**Calculated defect formation energy and gap between filled and empty levels of point defects in crystals that contain aluminium**

The following table contains calculated defect formation energy and gap between filled and empty levels for 7 point defects in crystals that contain aluminium. All calculations used PBEsol and were run in Quantum ESPRESSO.

```
crystal,crystal structure,defect,defect formation energy (eV),gap between filled and empty levels (eV)
Al2GaInP4,Pm,"Al-on-In antisite, cell of 32 atoms",-0.8,1.374
AlIn5P6,Cm,"Al-on-In antisite (site 3 of 5), cell of 24 atoms",-0.7,0.972
AlInSbP,Pmm2,"P-on-In antisite, cell of 32 atoms",1.6,0.178
Al2Ga3SbAs4,R3m,"Sb-on-As antisite (site 4 of 4), cell of 30 atoms",0.7,0.071
ScAl2In3N6,P3m1,"N vacancy (site 2 of 6), cell of 35 atoms",2.1,0.000
Al2GaAs3,Cc,"Ga vacancy, cell of 35 atoms",3.7,0.000
GaAlP2,Cm,"Ga vacancy (site 2 of 2), cell of 31 atoms",4.7,0.000
```

The mean gap between filled and empty levels is 0.631 eV for the 4 crystals that contain indium and 0.024 eV for those that do not. As a rule, though not in every case, the defect formation energy is lower for crystals whose gap between filled and empty levels is larger. The trend does not hold for the P-on-In antisite in AlInSbP and the Sb-on-As antisite in Al2Ga3SbAs4. The gap between filled and empty levels is larger for the P-on-In antisite in AlInSbP (0.178 eV) than for the Sb-on-As antisite in Al2Ga3SbAs4 (0.071 eV), but the defect formation energy of the P-on-In antisite in AlInSbP, 1.6 eV, is higher than the 0.7 eV of the Sb-on-As antisite in Al2Ga3SbAs4. Defect energies are reported for neutral defects, with atoms exchanged with the pure elements.